We calculated the lattice parameter c and band gap of 7 crystals of space group R-3c with LAK, using VASP, and collect the results in the table below.

\begin{tabular}{lrr}
\hline
crystal & c (Å) & band gap (eV) \\
\hline
Ba4PdO6 & 12.82 & 1.65 \\
SrSnO3 & 13.99 & 2.70 \\
TaHO3 & 14.42 & 3.07 \\
In2O3 & 14.74 & 1.88 \\
LiNO3 & 14.83 & 3.66 \\
NaNO3 & 15.85 & 3.65 \\
CaCO3 & 16.85 & 5.78 \\
\hline
\end{tabular}

The band gap ranges from 1.65 eV for Ba4PdO6 to 5.78 eV for CaCO3. In general, the band gap increases with the lattice parameter c, so that a larger lattice parameter c mostly goes along with a larger band gap. Comparing In2O3 and SrSnO3 shows a deviation from this behaviour, since In2O3 combines a larger lattice parameter c (14.74 Å against 13.99 Å) with a band gap that is smaller (1.88 eV against 2.70 eV). In2O3 and LiNO3 have nearly the same lattice parameter c (14.74 Å and 14.83 Å) but clearly different values of the band gap (1.88 eV and 3.66 eV).